For 20 nitrogen vacancies I ran MACE-MPA-0 calculations in MACE 0.3.16. The table gives the resulting outward shift of the neighbours and maximum shift of a host atom.

| crystal | crystal structure | defect | mean outward shift of neighbours (Å) | max. shift of a host atom (Å) |
|---|---|---|---|---|
| Sc4AlN5 | C2/m | N vacancy (next to 6 Sc), cell of 29 atoms | 0.096 | 0.117 |
| ScInN2 | Pmm2 | N vacancy (site 2 of 6), cell of 23 atoms | 0.064 | 0.181 |
| Si3N4 | P31c | N vacancy (site 4 of 4), cell of 27 atoms | −0.097 | 0.099 |
| La3Sc2InN6 | P3m1 | N vacancy (site 6 of 6), cell of 35 atoms | 0.234 | 0.265 |
| NaScZn4N4 | P2/m | N vacancy (next to 1 Na, 2 Sc and 4 Zn), cell of 29 atoms | −0.036 | 0.350 |
| Sc2GaIn2N5 | R3m | N vacancy (site 3 of 5), cell of 29 atoms | 0.018 | 0.127 |
| V4C3N | Pm-3m | N vacancy, cell of 31 atoms | 0.116 | 0.116 |
| Sc2InN3 | P-3m1 | N vacancy (next to 6 Sc), +3% biaxial strain in the (0001) plane, cell of 23 atoms | 0.080 | 0.080 |
| ZrHf4N5 | R-3m | N vacancy (site 2 of 3), cell of 39 atoms | 0.021 | 0.032 |
| Hf2N2O | I4/mmm | N vacancy, cell of 24 atoms | 0.027 | 0.097 |
| ScAl2GaN4 | Pm | N vacancy (next to 1 Al, 2 Ga and 1 Sc), cell of 31 atoms | −0.111 | 0.189 |
| Ga5InN6 | R3 | N vacancy (site 3 of 4), cell of 23 atoms | −0.116 | 0.311 |
| Si2GeN4 | Cc | N vacancy (site 3 of 4), cell of 27 atoms | −0.014 | 0.121 |
| AlGa3In2N6 | P3m1 | N vacancy (site 1 of 6), cell of 35 atoms | −0.130 | 0.199 |
| Y2ScAlN4 | P2/m | N vacancy (next to 1 Al, 2 Sc and 3 Y), cell of 31 atoms | 0.089 | 0.238 |
| ScAl3N4 | Pmm2 | N vacancy (next to 3 Al and 1 Sc), cell of 31 atoms | −0.027 | 0.106 |
| Ta2N | P-31m | N vacancy (site 1 of 2), cell of 26 atoms | −0.004 | 0.013 |
| ZrTiN2 | R-3m | N vacancy, cell of 27 atoms | 0.075 | 0.122 |
| Ta2NbN3 | Pmm2 | N vacancy (site 2 of 4), cell of 23 atoms | −0.040 | 0.173 |
| Al2Ga3InN6 | Cm | N vacancy (next to 1 Al and 3 Ga), cell of 23 atoms | −0.061 | 0.114 |

The N vacancy in NaScZn4N4 has the largest maximum shift of a host atom in the table, 0.350 Å. The N vacancy in Ta2N has the smallest, 0.013 Å. Sorting by outward shift of the neighbours gives no clear order in the maximum shift of a host atom.